# A table of crystals of three elements with maximum atomic spin moment and density

This table lists 13 crystals of three elements. For each one it gives the maximum atomic spin moment and density. All values were calculated with PBE in VASP.

\begin{tabular}{lrr}
\hline
crystal & max. spin moment of an atom (μB) & density (g/cm³) \\
\hline
MgCr4Te8 (R-3m) & 3.04 & 5.88 \\
Al3CoAg2 (P3m1) & 0.54 & 6.38 \\
NdGaGe (P-6m2) & 3.13 & 6.95 \\
Gd2Sn2O7 (Fd-3m) & 6.78 & 7.44 \\
Mn3AgN (P-4m2) & 3.20 & 7.65 \\
NbVMn (Imma) & 0.87 & 7.73 \\
TiCo2Ag (P-6m2) & 0.69 & 8.11 \\
GaCo2Sn (P4/mmm) & 0.74 & 9.16 \\
CoAg2Sn (Pmm2) & 1.51 & 9.34 \\
TaCrN2 (P4/mmm) & 2.51 & 10.83 \\
TaCoN2 (P-6m2) & 2.20 & 10.86 \\
Fe2CoPt (Immm) & 2.80 & 11.87 \\
CoCuPt2 (Pmmm) & 2.00 & 15.54 \\
\hline
\end{tabular}

The maximum atomic spin moment doesn't tell you much about the density here. They aren't related in any clear way. For the density, the two ends are CoCuPt2 at 15.54 g/cm³ and MgCr4Te8 at 5.88 g/cm³. Mean density: 10.18 g/cm³ for the 7 crystals that contain cobalt, 7.75 g/cm³ for the others.